For each of 11 crystals that contain nitrogen, the table lists the mean nearest-neighbour distance, effective electron mass and effective hole mass. These are computed values, obtained with PBE as implemented in Quantum ESPRESSO 7.5. Calculations of this kind do not show whether all of these crystals can be made, and some of them exist only on paper.

```
crystal      structure  mean nearest-neighbour distance (Å)  electron mass (mₑ)  hole mass (mₑ)
ScGaN2            R-3m                               2.1859               0.517             0.6
MgGeN2            R-3m                               2.0991               0.395             0.7
Si4GePbN8          I-4                               1.7801               0.381             1.5
AlN        zinc blende                               1.9064               0.376             0.6
Tl12Br8NF         P4/m                               2.9388               0.374             0.5
Al6AsPN4            Cm                               2.0057               0.370             1.0
Y3Sc2InN6         P3m1                               2.3605               0.346             0.6
Zr3Sn3N8           P-6                               2.0609               0.343             1.2
Hf3Sn3N8           P-6                               2.0460               0.320             1.2
Al3InN4          P-6m2                               1.9970               0.227             0.6
ZnGeN2          Pna2_1                               1.9187               0.171             0.5
```

In this table, the mean nearest-neighbour distance and the effective electron mass show no clear relation.